Elastic constant C11, Poisson's ratio and shear modulus of crystals that contain magnesium

We list below the elastic constant C11, Poisson's ratio and shear modulus of 9 crystals that contain magnesium. None of these numbers is measured: all come from SevenNet-0 calculations run in SevenNet.

```
crystal         structure  C11 (GPa)  Poisson's ratio  shear modulus (GPa)
Cs3MgBr5           I4/mcm      10.73            0.301                 3.76
MgCdTe2             P-4m2      53.87            0.364                10.93
MgGeAs2             I-42d      67.37            0.363                14.68
MgMnS2                R3m      81.34            0.340                19.13
Ba3CaMg2B3O9F3         R3     104.40            0.353                24.00
MgZnCd2O4           P-4m2     159.54            0.378                28.62
Mg3P2               P-3m1     115.84            0.314                28.65
Mg5HgO6             P-6m2     159.04            0.361                35.39
Mg4ZnO5              R-3m     264.13            0.261                80.74
```

We find no clear connection between the Poisson's ratio and the shear modulus of these crystals. The Poisson's ratio is highest for MgZnCd2O4, at 0.378, and lowest for Mg4ZnO5, at 0.261.